Below are 14 films that contain oxygen. For each, the table gives surface energy and mean nearest-neighbour distance as calculated with SevenNet-0+D3(BJ) in SevenNet.

```
crystal,crystal structure,film,surface energy (J/m²),mean nearest-neighbour distance (Å)
Cs2O(11-20),R-3m,6.2 Å,0.3,2.58
Ta2O5(110),Cmmm,3.7 Å,0.8,1.90
Sr2HfSnO6(100),I4/m,11.5 Å,1.4,2.13
LiBiO3(11-20),R-3c,10.8 Å,1.2,1.96
LiNbO3(11-20),R3c,10.4 Å,1.3,1.90
Ga2O3(0001),R-3c,6.7 Å,1.1,1.88
LaOF(110),half-Heusler,6.1 Å,1.0,2.40
ZnO(110),zinc blende,8.1 Å,1.2,1.94
NaRhO2(11-20),R-3m,6.2 Å,1.5,2.09
Al2O3(11-20),R-3,7.2 Å,2.0,1.81
MgSnO3(11-20),R-3,5.3 Å,1.5,2.01
Au2O3(010),Fdd2,9.6 Å,1.0,1.99
LaTaSi2O8(100),I-4m2,6.9 Å,0.7,1.73
Li4WO4(101),I4/m,5.8 Å,0.6,1.90
```

There is no clear link between surface energy and mean nearest-neighbour distance here. The surface energy of Al2O3(11-20) is 2.0 J/m², the highest here. The surface energy of Cs2O(11-20) is 0.3 J/m², the lowest here.